## Formation energy, phonon-limited resistivity at 300 K, volume per atom and electron–phonon coupling constant of crystals that contain nickel

The table lists 11 crystals that contain nickel together with their formation energy, phonon-limited resistivity at 300 K, volume per atom and electron–phonon coupling constant, as calculated with PBEsol in the unnamed code.

| crystal | formation energy (eV/atom) | resistivity from phonons at 300 K (μΩ cm) | volume per atom (Å³) | electron–phonon coupling λ |
|---|---|---|---|---|
| ZrNi2Sb (P6_3/mmc) | −0.62 | 53.91 | 15.5 | 0.441 |
| Ni3Sn2S2 (R-3m) | −0.46 | 42.70 | 15.8 | 0.399 |
| NiPdGe2 (Pmc2_1) | −0.43 | 14.73 | 14.5 | 0.260 |
| NiPdSi2 (Pmc2_1) | −0.60 | 13.75 | 13.2 | 0.285 |
| Al3NiPtRh (P4mm) | −0.89 | 13.29 | 13.1 | 0.449 |
| Al3Ni2Rh (P-3m1) | −0.77 | 10.47 | 12.3 | 0.414 |
| NiCu2Sn (Amm2) | −0.09 | 10.20 | 13.3 | 0.269 |
| In3Ni2 (P-3m1) | −0.20 | 7.19 | 17.3 | 0.158 |
| CoNiSi4 (P4/mmm) | −0.56 | 7.00 | 12.6 | 0.217 |
| ZnNiCu2 (P4/mmm) | −0.13 | 3.81 | 11.4 | 0.109 |
| NiCu3 (P6_3/mmc) | 0.02 | 3.38 | 11.0 | 0.106 |

Where the formation energy is higher, the electron–phonon coupling constant is usually smaller. Compare NiCu2Sn with In3Ni2. The formation energy is higher for NiCu2Sn (−0.09 eV/atom against −0.20 eV/atom), but the electron–phonon coupling constant of NiCu2Sn is larger (0.269 against 0.158). Of the crystals in the table, Al3NiPtRh has the largest electron–phonon coupling constant, at 0.449, and NiCu3 the smallest, at 0.106.